I computed the maximum gap near the Fermi level and maximum atomic spin moment of 6 point defects in crystals that contain manganese at the r2SCAN+rVV10 level with VASP, and the table below summarizes the values. All calculations used structures that had previously been relaxed with r2SCAN.

```
crystal  crystal structure                            defect  max. gap near the Fermi level (eV)  max. spin moment of an atom (μB)
MnF2              P4_2/mnm        Fe-doped, cell of 24 atoms                               1.368                               4.6
Li2MnN2              P-3m1                           6.25% C                               0.613                               3.0
MgMnO2              P2_1/m  O interstitial, cell of 33 atoms                               2.121                               4.5
K2MnS2                Ibam                            25% As                               1.037                               4.2
MnCO3                 R-3c      Mn vacancy, cell of 39 atoms                               2.076                               4.6
Mn3WO6                 R-3        Ta-doped, cell of 40 atoms                               1.027                               4.4
```

Crystals with a larger maximum atomic spin moment tend to have a larger maximum gap near the Fermi level as well, although the trend is not without exceptions. This does not hold for Fe-doped MnF2 and the O interstitial in MgMnO2. Although the maximum atomic spin moment of Fe-doped MnF2 is larger (4.6 μB compared with 4.5 μB), its maximum gap near the Fermi level of 1.368 eV is smaller than the 2.121 eV of the O interstitial in MgMnO2.